Below are the density, formation energy and volume per atom for 9 crystals that contain tantalum. All values come from PBEsol calculations that I ran in VASP.

```json
[
  {"crystal": "TiTaCo2Si2", "structure": "Pmn2_1", "density (g/cm³)": 8.72, "formation energy (eV/atom)": -0.838, "volume per atom (Å³)": 12.8},
  {"crystal": "TaMoN", "structure": "I-4m2", "density (g/cm³)": 13.05, "formation energy (eV/atom)": -0.776, "volume per atom (Å³)": 12.3},
  {"crystal": "TiTa2", "structure": "P-3m1", "density (g/cm³)": 13.14, "formation energy (eV/atom)": 0.043, "volume per atom (Å³)": 17.3},
  {"crystal": "Ta6NiGe2", "structure": "P-62m", "density (g/cm³)": 14.68, "formation energy (eV/atom)": -0.311, "volume per atom (Å³)": 16.2},
  {"crystal": "TaNb2VAs2P2", "structure": "Pmm2", "density (g/cm³)": 8.32, "formation energy (eV/atom)": -0.832, "volume per atom (Å³)": 15.7},
  {"crystal": "TaAu3", "structure": "P4/mmm", "density (g/cm³)": 18.86, "formation energy (eV/atom)": -0.100, "volume per atom (Å³)": 17.0},
  {"crystal": "TaW2MoN4", "structure": "P-3m1", "density (g/cm³)": 14.42, "formation energy (eV/atom)": -0.651, "volume per atom (Å³)": 10.1},
  {"crystal": "ZrTa7Si8", "structure": "Amm2", "density (g/cm³)": 10.34, "formation energy (eV/atom)": -0.361, "volume per atom (Å³)": 15.9},
  {"crystal": "TaNb7N8", "structure": "P2/m", "density (g/cm³)": 9.32, "formation energy (eV/atom)": -1.204, "volume per atom (Å³)": 10.5}
]
```

Sorting the table by volume per atom puts most crystals in a similar order by formation energy, so a larger volume per atom usually means a higher formation energy. One exception is TiTaCo2Si2: its volume per atom is larger than that of TaW2MoN4 (12.8 Å³ against 10.1 Å³), yet its formation energy is lower (−0.838 eV/atom against −0.651 eV/atom).

I find the largest volume per atom for TiTa2, 17.3 Å³, and the smallest volume per atom for TaW2MoN4, 10.1 Å³. The 3 crystals that contain nitrogen have a mean volume per atom of 11.0 Å³. For the others the mean is 15.8 Å³.

These calculations do not show whether all of these crystals can be made. Some of them exist only on paper.